**Sheets that contain tellurium: band gap, electron affinity and ionisation energy**

For 14 sheets that contain tellurium, the band gap, electron affinity and ionisation energy given here were computed at the r2SCAN+rVV10 level using VASP 6.6.1. All calculations start from structures relaxed with rev-vdW-DF2.

```
crystal                         form  band gap (eV)  electron affinity (eV)  ionisation energy (eV)
FePTe3                  single layer           0.36                   4.764                   5.128
CrSiTe3                     2 layers           0.69                   4.540                   5.227
PbSb2Te4                    2 layers           0.52                   4.330                   4.847
PbBi2Te4        parallel, Te over Te           1.16                   4.326                   5.490
SnBiSbTe4                   2 layers           0.56                   4.313                   4.877
GeSnBi4Te8                  2 layers           0.75                   4.303                   5.056
Sb4Te5Se                single layer           0.80                   4.293                   5.092
Sn2BiSb3Te8             single layer           0.82                   4.214                   5.034
MoTe2        turned 180°, Te over Te           1.19                   3.854                   5.045
WMoTe4                      2 layers           1.07                   3.825                   4.900
Mo2Te3Se                    2 layers           0.95                   3.800                   4.750
WTeSe                       2 layers           1.18                   3.766                   4.948
WTe2                    single layer           1.21                   3.635                   4.845
Sn2TeSe                     2 layers           0.83                   3.542                   4.369
```

The band gaps range from 0.36 eV for FePTe3 to 1.21 eV for WTe2. Taken as a whole, the entries with a larger electron affinity show a smaller band gap in most cases.

One departure concerns MoTe2 and Sn2TeSe. The electron affinity is 3.854 eV for MoTe2 and 3.542 eV for Sn2TeSe, while the band gap is 1.19 eV and 0.83 eV respectively, so the band gap of MoTe2 is larger despite the larger electron affinity. The 3 crystals that contain tungsten have a mean band gap of 1.15 eV, compared with 0.78 eV for the others. For PbBi2Te4 the electron affinity is 4.326 eV and the band gap 1.16 eV. For SnBiSbTe4 the values are 4.313 eV and 0.56 eV, so only the band gap differs appreciably.